# Volume per atom and formation energy of crystals of three elements

Below are the volume per atom and formation energy of 6 crystals of three elements. The values come from SevenNet-l3i5+D3(BJ) calculations done in SevenNet, not from measurement.

| crystal | volume per atom (Å³) | formation energy (eV/atom) |
|---|---|---|
| ZrHfO4 (Pc) | 11.35 | -3.50 |
| SrTiO3 (cubic perovskite) | 12.02 | -3.24 |
| ScPO4 (I4_1/amd) | 10.56 | -2.97 |
| Hf2N2O (P2) | 12.42 | -2.28 |
| Sb2TeSe2 (R-3m) | 27.62 | -0.21 |
| GaIn3N4 (P-43m) | 14.63 | -0.14 |

The formation energy and the volume per atom broadly follow each other in this table: where one is higher, the other is mostly larger. An example that does not fit is ScPO4, whose formation energy (-2.97 eV/atom) is higher than that of ZrHfO4 (-3.50 eV/atom), although its volume per atom (10.56 Å³) is smaller than that of ZrHfO4 (11.35 Å³). The highest formation energy belongs to GaIn3N4, at -0.14 eV/atom. The lowest belongs to ZrHfO4, at -3.50 eV/atom.